# Computed bulk modulus, density, shear modulus and lattice parameter c for a set of crystals of the CdI2 type that contain chlorine

Here we look at 6 crystals of the CdI2 type that contain chlorine. Their bulk modulus, density, shear modulus and lattice parameter c, as listed below, are results of calculations with rVV10, performed in the unnamed code.

| crystal | bulk modulus (GPa) | density (g/cm³) | shear modulus (GPa) | c (Å) |
|---|---|---|---|---|
| SnCl2 | 20 | 3.515 | 8 | 5.62 |
| CoCl2 | 29 | 3.474 | 13 | 5.64 |
| VCl2 | 30 | 3.113 | 16 | 5.59 |
| GeCl2 | 22 | 3.068 | 11 | 5.79 |
| MnCl2 | 26 | 3.062 | 12 | 5.74 |
| MgCl2 | 25 | 2.360 | 13 | 5.79 |

The density ranges from 2.360 g/cm³ for MgCl2 to 3.515 g/cm³ for SnCl2. There is a general tendency for the lattice parameter c to be smaller where the density is higher. The tendency does not hold for every pair. Compare SnCl2 and VCl2: SnCl2 has the higher density (3.515 g/cm³ against 3.113 g/cm³), while its lattice parameter c is larger (5.62 Å against 5.59 Å).